Fermi velocity and density of states near the Fermi level of crystals of two elements

The table lists the Fermi velocity and density of states near the Fermi level of 12 crystals of two elements, calculated with rSCAN in GPAW. Structural relaxation was done separately, with r2SCAN. The mean atomic mass follows directly from the formula and was not calculated.

```json
[
  {"crystal": "VCo3 (Cu3Au type)", "mean Fermi velocity (×10⁵ m/s)": 3.1, "mean atomic mass (u)": 56.94, "DOS within 0.2 eV of the Fermi level (states/eV per atom)": 0.653},
  {"crystal": "TiAl (P4/mmm)", "mean Fermi velocity (×10⁵ m/s)": 4.1, "mean atomic mass (u)": 37.42, "DOS within 0.2 eV of the Fermi level (states/eV per atom)": 0.791},
  {"crystal": "VRu3 (Cu3Au type)", "mean Fermi velocity (×10⁵ m/s)": 4.6, "mean atomic mass (u)": 88.54, "DOS within 0.2 eV of the Fermi level (states/eV per atom)": 1.126},
  {"crystal": "NbRu (P4/mmm)", "mean Fermi velocity (×10⁵ m/s)": 4.7, "mean atomic mass (u)": 96.99, "DOS within 0.2 eV of the Fermi level (states/eV per atom)": 1.140},
  {"crystal": "RuAs (NiAs type)", "mean Fermi velocity (×10⁵ m/s)": 4.8, "mean atomic mass (u)": 88.00, "DOS within 0.2 eV of the Fermi level (states/eV per atom)": 0.665},
  {"crystal": "NbAl (Cmmm)", "mean Fermi velocity (×10⁵ m/s)": 5.9, "mean atomic mass (u)": 59.94, "DOS within 0.2 eV of the Fermi level (states/eV per atom)": 0.410},
  {"crystal": "SiPb3 (P-4m2)", "mean Fermi velocity (×10⁵ m/s)": 6.6, "mean atomic mass (u)": 162.42, "DOS within 0.2 eV of the Fermi level (states/eV per atom)": 0.223},
  {"crystal": "TaW (Fd-3m)", "mean Fermi velocity (×10⁵ m/s)": 6.7, "mean atomic mass (u)": 182.39, "DOS within 0.2 eV of the Fermi level (states/eV per atom)": 0.718},
  {"crystal": "PtGe2 (I4/mmm)", "mean Fermi velocity (×10⁵ m/s)": 7.2, "mean atomic mass (u)": 113.45, "DOS within 0.2 eV of the Fermi level (states/eV per atom)": 0.482},
  {"crystal": "LuB2 (P6/mmm)", "mean Fermi velocity (×10⁵ m/s)": 7.3, "mean atomic mass (u)": 65.53, "DOS within 0.2 eV of the Fermi level (states/eV per atom)": 0.262},
  {"crystal": "AlNi (CsCl type)", "mean Fermi velocity (×10⁵ m/s)": 7.7, "mean atomic mass (u)": 42.84, "DOS within 0.2 eV of the Fermi level (states/eV per atom)": 0.395},
  {"crystal": "Mg2Ni (antifluorite)", "mean Fermi velocity (×10⁵ m/s)": 7.9, "mean atomic mass (u)": 35.77, "DOS within 0.2 eV of the Fermi level (states/eV per atom)": 0.374}
]
```

Fermi velocity and density of states near the Fermi level mostly run opposite: a higher Fermi velocity usually means a lower density of states near the Fermi level. Counterexample: NbRu and VCo3. Fermi velocity: 4.7 ×10⁵ m/s and 3.1 ×10⁵ m/s. Density of states near the Fermi level: 1.140 states/eV per atom and 0.653 states/eV per atom. So NbRu has the higher Fermi velocity and yet the higher density of states near the Fermi level. Of all entries, Mg2Ni has the highest Fermi velocity and VCo3 the lowest: 7.9 ×10⁵ m/s and 3.1 ×10⁵ m/s.